Here we look at 10 crystals of four elements. Their formation energy and band gap were calculated with PBE in Quantum ESPRESSO 7.5 and are given in the table. We list the mean atomic mass for reference. It is worked out from the formula, not from the calculations.

```
crystal      structure  mean atomic mass (u)  formation energy (eV/atom)  band gap (eV)
Al2Ga2GeO8        C2/m                 30.31                     -2.2068          2.848
ZrHf2TiO8        P-4m2                 52.01                     -3.2813          2.309
Li2Al3CuO6        C2/m                 21.20                     -2.3569          2.272
Y2TaNbO8          C222                 48.30                     -3.1482          2.178
Ba2CaMoO6        Fm-3m                 50.67                     -2.6955          2.108
In3AuAs3P         Amm2                 99.65                     -0.0840          0.000
YPd2B2C         I4/mmm                 55.90                     -0.5097          0.000
Ga3InSb2As2        R3m                 89.67                     -0.2070          0.000
MgZnHg2O4         Pmmm                 69.36                     -0.8427          0.000
FeNiAuPt          Pmmm                126.65                     -0.0382          0.000
```

The band gap and the mean atomic mass mostly move in opposite directions here. Not every pair fits. ZrHf2TiO8 has a band gap of 2.309 eV and Y2TaNbO8 one of 2.178 eV, so the band gap of ZrHf2TiO8 is larger, but the mean atomic mass of ZrHf2TiO8 is higher: 52.01 u, compared with 48.30 u for Y2TaNbO8.